The data set covers 8 films with (100) faces. For each of them the minimum direct gap and ionisation energy were calculated in VASP with PW91, and the results are listed in the table. The geometries come from an earlier relaxation with PBE and were kept as they were for the present calculations.

```
crystal	crystal structure	film	minimum direct gap (eV)	ionisation energy (eV)
LaTi2TaO8(100)	I-4m2	7.1 Å	3.164	6.9
GaAlAs2(100)	Pmn2_1	8.1 Å	1.731	5.4
LaAlO3(100)	I4/mcm	10.8 Å	3.796	6.2
Pb5Te2Se3(100)	C2/m	12.9 Å	0.658	4.7
BiSbSe3(100)	Pnma	11.6 Å	1.060	5.4
SiGeO4(100)	Cmmm	9.2 Å	2.332	7.9
CdSO4(100)	Pmn2_1	13.2 Å	3.090	7.7
Cs2Se3(100)	Cmc2_1	8.1 Å	1.111	4.4
```

Among the crystals listed, the highest ionisation energy belongs to SiGeO4(100) (7.9 eV) and the lowest ionisation energy to Cs2Se3(100) (4.4 eV). The ionisation energies and minimum direct gaps in the table broadly rise together, so that a crystal with a higher ionisation energy usually also has a larger minimum direct gap.

Set against LaAlO3(100), SiGeO4(100) breaks the pattern: with 7.9 eV its ionisation energy is higher than the 6.2 eV of LaAlO3(100), but with 2.332 eV its minimum direct gap is smaller than the 3.796 eV of LaAlO3(100). Averaged over the 4 crystals that contain oxygen, the ionisation energy is 7.2 eV. For the remaining crystals the mean is 5.0 eV.